Calculated minimum optical phonon frequency, elastic constant C44 and transverse speed of sound for crystals that contain yttrium

This table lists minimum optical phonon frequency, elastic constant C44 and transverse speed of sound for 6 crystals that contain yttrium, all calculated with PET-OMat-S in UPET 0.3.1.

<table>
<tr><th>crystal</th><th>structure</th><th>min. optical phonon at Γ (cm⁻¹)</th><th>C44 (GPa)</th><th>transverse speed of sound (km/s)</th></tr>
<tr><td>YNiBi</td><td>half-Heusler</td><td>143</td><td>45</td><td>2.44</td></tr>
<tr><td>YHfFe4</td><td>F-43m</td><td>127</td><td>57</td><td>2.39</td></tr>
<tr><td>LuYMgAl</td><td>F-43m</td><td>126</td><td>60</td><td>2.50</td></tr>
<tr><td>YMgCdAu</td><td>F-43m</td><td>65</td><td>31</td><td>1.57</td></tr>
<tr><td>YInN2</td><td>P-3m1</td><td>60</td><td>84</td><td>3.67</td></tr>
<tr><td>Lu5Y2GaN8</td><td>P4/mmm</td><td>−198</td><td>124</td><td>3.60</td></tr>
</table>

The highest minimum optical phonon frequency in the table belongs to YNiBi, at 143 cm⁻¹, and the lowest to Lu5Y2GaN8, at −198 cm⁻¹. Minimum optical phonon frequency and elastic constant C44 mostly pull in opposite directions in this table. YHfFe4 and YMgCdAu don't follow the trend. The minimum optical phonon frequency of YHfFe4 is 127 cm⁻¹, that of YMgCdAu 65 cm⁻¹, yet YHfFe4 has the higher elastic constant C44: 57 GPa against 31 GPa.

Any phonon frequency listed below zero is really an imaginary frequency. When that shows up, we read it as the structure not being stable in this form. These calculations don't show which of the crystals can be made. A few of them are known only on paper.